**Effective hole mass, elastic constant C12, elastic constant C11 and elastic constant C44 of crystals that contain barium: calculated values**

The following table gives calculated values of the effective hole mass, elastic constant C12, elastic constant C11 and elastic constant C44 for 14 crystals that contain barium. All calculations were carried out with PBEsol in VASP. Not all of these crystals were necessarily possible to make. The calculations did not decide this, and some existed only on paper.

```
crystal     structure  hole mass (mₑ)  C12 (GPa)  C11 (GPa)  C44 (GPa)
Ba2TaAlO6      P4/mmm           1.396        105      343.8        124
BaSrTi2O6       Fm-3m           1.125        108      329.9        121
Ba2TaGaO6      P4/mmm           1.387        103      328.5        108
Ba3ZrTi2O9      P-3m1           1.127        100      318.9        108
Ba3ZrPb2O9      P-3m1           1.113         81      232.8         83
Ba2SnO4        I4/mmm           1.698         53      195.0         43
BaCaF4           R-3m           3.485         60       95.2         35
BaMgS2           R-3m           0.428         44       82.9         35
Ba3GeO4         Pm-3m           0.849         48      155.5         34
BaTaSbO6         P312           1.864        106      204.9         34
BaCa3Sb2O        I4mm           0.205         30       91.9         21
Ba2PI            R-3m           1.230         17       51.8         18
BaAgTeF        P4/nmm           0.447         29       93.5         17
BaLi4P2      I4_1/amd           2.687          2       69.9          5
```

The effective hole mass and the elastic constant C12 did not show any clear connection here. Of all the crystals listed, BaCaF4 had the largest effective hole mass and BaCa3Sb2O the smallest.